## Crystals that contain selenium: band gaps

This table gives the band gaps of 10 crystals that contain selenium. The values come from revPBE calculations run in GPAW. The crystal structures had been relaxed with LDA before these calculations. The column with the mean atomic mass comes from the formula alone.

| crystal | structure | band gap (eV) | mean atomic mass (u) |
|---|---|---|---|
| Bi5SbTe5Se4 | Cm | 0.207 | 141.4 |
| AuSe | C2/m | 0.000 | 138.0 |
| Na2Au2TeSe | P4mm | 0.000 | 107.7 |
| Sc5SbTe5Se4 | Cm | 0.315 | 86.7 |
| Ti2TaNbSe8 | C2/m | 0.000 | 83.4 |
| TaNbAl2Se8 | C2/m | 0.000 | 80.0 |
| Na2Ag2TeSe | P4mm | 0.311 | 78.0 |
| MnSe | Cmc2_1 | 1.209 | 67.0 |
| Na2Cu2TeSe | P4mm | 0.478 | 63.3 |
| Na2Li2TeSe | P4mm | 2.307 | 44.4 |

Consider the series Na2Cu2TeSe 0.478 eV, Na2Ag2TeSe 0.311 eV, Na2Au2TeSe 0.000 eV. One element moves down its group, and the band gap falls at every step. The mean atomic mass and the band gap tend to move in opposite directions. Where the mean atomic mass is higher, the band gap is mostly smaller. Bi5SbTe5Se4 and Ti2TaNbSe8 go against this tendency. Bi5SbTe5Se4 has the higher mean atomic mass of the two (141.4 u against 83.4 u). Yet its band gap is larger (0.207 eV against 0.000 eV).